Calculated ionisation energy, minimum direct gap and electron affinity of films that contain oxygen

Calculated values of the ionisation energy, minimum direct gap and electron affinity are reported here for 6 films that contain oxygen. All calculations were carried out in the unnamed plane-wave code at the HISS level. The crystal structures had been relaxed with r2SCAN before these calculations were made.

<table>
<tr><th>crystal</th><th>crystal structure</th><th>film</th><th>ionisation energy (eV)</th><th>minimum direct gap (eV)</th><th>electron affinity (eV)</th></tr>
<tr><td>BaSrCa2Sb2O(100)</td><td>I4mm</td><td>9.6 Å</td><td>2.8</td><td>0.705</td><td>2.1</td></tr>
<tr><td>Cu2O(311)</td><td>Pn-3m</td><td>5.1 Å</td><td>6.5</td><td>2.526</td><td>4.0</td></tr>
<tr><td>AuO(110)</td><td>P2_1/c</td><td>10.9 Å</td><td>7.2</td><td>1.124</td><td>6.5</td></tr>
<tr><td>BiVO4(101)</td><td>I4_1/a</td><td>4.7 Å</td><td>8.0</td><td>5.114</td><td>2.9</td></tr>
<tr><td>V2O5(100)</td><td>Pmmn</td><td>5.3 Å</td><td>10.1</td><td>4.744</td><td>5.4</td></tr>
<tr><td>SiO2(101)</td><td>P4_12_12</td><td>4.1 Å</td><td>10.3</td><td>8.406</td><td>1.9</td></tr>
</table>

Crystals with a higher ionisation energy tend to have a larger minimum direct gap as well. Against the trend, a higher ionisation energy is found for AuO(110) than for Cu2O(311) (7.2 eV and 6.5 eV), whereas the minimum direct gap of AuO(110) is smaller: 1.124 eV, compared with 2.526 eV. The ionisation energy ranges from 2.8 eV for BaSrCa2Sb2O(100) to 10.3 eV for SiO2(101). A clear difference in minimum direct gap is found between V2O5(100) (4.744 eV) and SiO2(101) (8.406 eV), despite a nearly identical ionisation energy of 10.1 eV and 10.3 eV.